The table lists mean nearest-neighbour distance and density of states near the Fermi level for 15 crystals of space group Amm2, calculated with PBEsol in GPAW.

```json
[
  {"crystal": "Ca2GaSb", "mean nearest-neighbour distance (Å)": 2.96, "DOS within 0.2 eV of the Fermi level (states/eV per atom)": 0.659},
  {"crystal": "CdPbTeSe", "mean nearest-neighbour distance (Å)": 2.82, "DOS within 0.2 eV of the Fermi level (states/eV per atom)": 0.123},
  {"crystal": "Hf2Al3Au3", "mean nearest-neighbour distance (Å)": 2.78, "DOS within 0.2 eV of the Fermi level (states/eV per atom)": 0.462},
  {"crystal": "AlInAs2", "mean nearest-neighbour distance (Å)": 2.72, "DOS within 0.2 eV of the Fermi level (states/eV per atom)": 0.511},
  {"crystal": "Ga3Au", "mean nearest-neighbour distance (Å)": 2.69, "DOS within 0.2 eV of the Fermi level (states/eV per atom)": 0.348},
  {"crystal": "Cu3AgPt2", "mean nearest-neighbour distance (Å)": 2.65, "DOS within 0.2 eV of the Fermi level (states/eV per atom)": 0.365},
  {"crystal": "In2Cu3Bi", "mean nearest-neighbour distance (Å)": 2.64, "DOS within 0.2 eV of the Fermi level (states/eV per atom)": 0.338},
  {"crystal": "HfWSi4", "mean nearest-neighbour distance (Å)": 2.59, "DOS within 0.2 eV of the Fermi level (states/eV per atom)": 0.447},
  {"crystal": "HfPtSi4", "mean nearest-neighbour distance (Å)": 2.58, "DOS within 0.2 eV of the Fermi level (states/eV per atom)": 0.476},
  {"crystal": "Co3Rh3W2", "mean nearest-neighbour distance (Å)": 2.56, "DOS within 0.2 eV of the Fermi level (states/eV per atom)": 0.660},
  {"crystal": "TiWSi4", "mean nearest-neighbour distance (Å)": 2.56, "DOS within 0.2 eV of the Fermi level (states/eV per atom)": 0.527},
  {"crystal": "Pd2Pt3RuSi3", "mean nearest-neighbour distance (Å)": 2.42, "DOS within 0.2 eV of the Fermi level (states/eV per atom)": 0.448},
  {"crystal": "Ge7C", "mean nearest-neighbour distance (Å)": 2.24, "DOS within 0.2 eV of the Fermi level (states/eV per atom)": 0.140},
  {"crystal": "TaW2N3", "mean nearest-neighbour distance (Å)": 2.19, "DOS within 0.2 eV of the Fermi level (states/eV per atom)": 0.442},
  {"crystal": "TaNiH", "mean nearest-neighbour distance (Å)": 1.83, "DOS within 0.2 eV of the Fermi level (states/eV per atom)": 0.679}
]
```

Across these crystals, the density of states near the Fermi level gives no clear indication of the mean nearest-neighbour distance. TaNiH has the highest density of states near the Fermi level in the table, 0.679 states/eV per atom. The lowest density of states near the Fermi level, 0.123 states/eV per atom, belongs to CdPbTeSe.